Crystals of two elements and their Fermi velocity and density of states near the Fermi level

We look at the Fermi velocity and density of states near the Fermi level of 14 crystals of two elements. The numbers are calculated, not measured. The method is PBE, and the program is CP2K. The crystal structures were relaxed beforehand with PBEsol. The mean atomic mass is not a calculated result. It follows directly from the formula.

| crystal | mean Fermi velocity (×10⁵ m/s) | mean atomic mass (u) | DOS within 0.2 eV of the Fermi level (states/eV per atom) |
|---|---|---|---|
| NiCu3 (Cmmm) | 4.871 | 62 | 0.51 |
| CuMo (P4/mmm) | 5.891 | 80 | 0.64 |
| CoCu (NiAs type) | 3.726 | 61 | 0.84 |
| ZrCu (R-3m) | 4.047 | 77 | 1.05 |
| Co2Ru (P-3m1) | 3.335 | 73 | 1.39 |
| NbCr (Cmmm) | 5.734 | 72 | 0.77 |
| LuSe (rock salt) | 8.950 | 127 | 0.45 |
| Cu3Ru (P-6m2) | 4.461 | 73 | 0.77 |
| ZrTa (CsCl type) | 4.404 | 136 | 1.85 |
| AgRh (Cmmm) | 3.480 | 105 | 1.31 |
| NiCu3 (C2/m) | 5.095 | 62 | 0.51 |
| NbW3 (Cmmm) | 7.475 | 161 | 0.40 |
| LaO (rock salt) | 8.617 | 77 | 0.41 |
| ZrHf (WC type) | 3.106 | 135 | 0.88 |

Crystals with a higher density of states near the Fermi level mostly have a lower Fermi velocity. This is a tendency, not a strict rule. One exception is ZrTa against ZrHf. ZrTa has the higher density of states near the Fermi level (1.85 states/eV per atom against 0.88 states/eV per atom). Yet its Fermi velocity is higher: 4.404 ×10⁵ m/s against 3.106 ×10⁵ m/s. The range of the density of states near the Fermi level runs from 0.40 states/eV per atom for NbW3 to 1.85 states/eV per atom for ZrTa.